Using GPAW with PBEsol, we computed density of states near the Fermi level and work function for 11 films with (10-10) faces. The values follow.

```
crystal,crystal structure,film,DOS within 0.2 eV of the Fermi level (states/eV per atom),work function (eV)
Ge3C(10-10),P6_3mc,15.6 Å,0.2,4.74
FeNi(10-10),R-3m,5.0 Å,1.1,4.69
NiTe(10-10),NiAs type,3.4 Å,0.7,4.37
Zr3Nb(10-10),–,"11 Å, Nb at the surface",1.6,4.29
ZnAl2(10-10),CdI2 type,14.5 Å,0.3,4.24
HfGaCo(10-10),P-62m,6.0 Å,1.1,3.88
Ga2InTl3C3(10-10),P-62m,16.0 Å,0.2,3.79
Zr2HfN3(10-10),–,"8 Å, Hf at the surface",0.4,3.72
Hf2TiC3(10-10),P-3m1,8.3 Å,0.5,3.68
Ti2O(10-10),CdI2 type,7.7 Å,1.4,3.62
SrCaMg4(10-10),P6_3mc,5.5 Å,0.8,2.87
```

The work function spans from 2.87 eV for SrCaMg4(10-10) to 4.74 eV for Ge3C(10-10). No clear link between the density of states near the Fermi level and the work function appears here.